The values in this table were calculated, not taken from elsewhere: maximum gap near the Fermi level, distance to the site's neighbours, maximum atomic spin moment and change in volume per atom for 11 point defects in crystals that contain manganese, from PBE runs in the unnamed code.

| crystal | crystal structure | defect | max. gap near the Fermi level (eV) | mean distance to neighbours (Å) | max. spin moment of an atom (μB) | change in volume (%) |
|---|---|---|---|---|---|---|
| Na4Li2MnCl8 | I4/mmm | Br-doped, cell of 30 atoms | 2.470 | 2.8485 | 4.37 | 1.524 |
| MnSe | rock salt | Al-doped, cell of 28 atoms | 0.228 | 2.6465 | 4.16 | -0.335 |
| CaMnF4 | I4/mcm | Ba-doped, cell of 24 atoms | 2.224 | 2.6576 | 4.11 | 8.109 |
| Cs2MnTe2 | C2/c | Ag-doped, cell of 30 atoms | 1.530 | 2.8758 | 4.10 | 0.602 |
| MnSnO3 | R-3 | Cr-doped, cell of 40 atoms | 0.267 | 2.0054 | 4.05 | -2.441 |
| MnZnS2 | Cm | Mg-doped, cell of 32 atoms | 1.282 | 2.4487 | 3.91 | 0.899 |
| MnS | Cmc2_1 | As-doped, cell of 32 atoms | 0.730 | 2.4747 | 3.87 | 0.186 |
| MnAl2O4 | spinel | Bi-doped, cell of 56 atoms | 2.214 | 2.2112 | 3.86 | 2.566 |
| Ti2MnNiO6 | R3 | Cu-doped, cell of 40 atoms | 0.346 | 2.2143 | 3.74 | -0.115 |
| Ba2MnO3 | C2/c | Cr-doped, cell of 24 atoms | 0.395 | 2.0130 | 3.67 | -0.897 |
| SrMn2O4 | I4_1/a | Ni-doped, cell of 28 atoms | 0.829 | 1.8462 | 2.97 | -0.503 |

The smallest maximum gap near the Fermi level belonged to Al-doped MnSe (0.228 eV) and the largest maximum gap near the Fermi level to Br-doped Na4Li2MnCl8 (2.470 eV). There was a general tendency for a larger maximum gap near the Fermi level to go with a larger change in volume per atom. Cr-doped Ba2MnO3 and Al-doped MnSe did not fit this. The maximum gap near the Fermi level of Cr-doped Ba2MnO3 was larger (0.395 eV against 0.228 eV), but its change in volume per atom was smaller, -0.897 % against -0.335 %. Ba-doped CaMnF4 and Bi-doped MnAl2O4 had nearly the same maximum gap near the Fermi level (2.224 eV and 2.214 eV) but clearly different change in volume per atom: 8.109 % against 2.566 %.